### Calculated density and volume per atom: crystals of space group Cm

Calculated density and volume per atom of 9 crystals of space group Cm are given below. Method: SevenNet-0. Program: SevenNet.

| crystal | density (g/cm³) | volume per atom (Å³) |
|---|---|---|
| AlGaIn2AsP3 | 4.271 | 24.020 |
| MgCd4O5 | 5.749 | 16.000 |
| Fe2CoNiB2 | 7.819 | 8.882 |
| In2SiSnO7 | 5.322 | 13.855 |
| CrCo10W | 10.223 | 11.169 |
| Ga5InN6 | 6.109 | 12.401 |
| Al2GaInAsP3 | 3.706 | 22.760 |
| FeCoB | 7.890 | 8.810 |
| Zn3Ga2GeO8 | 5.702 | 11.154 |

The table shows a tendency toward a lower density in crystals with a larger volume per atom. CrCo10W and Fe2CoNiB2 depart from this. The volume per atom of CrCo10W is larger (11.169 Å³ against 8.882 Å³), but its density is higher (10.223 g/cm³ against 7.819 g/cm³). The density of CrCo10W exceeds that of Fe2CoNiB2 while its volume per atom is also larger. Density is mean atomic mass divided by volume per atom, and the atoms of CrCo10W are heavier on average (68.76 u against 41.82 u). Mean volume per atom: 9.620 Å³ for the 3 crystals that contain cobalt, 16.698 Å³ for the rest.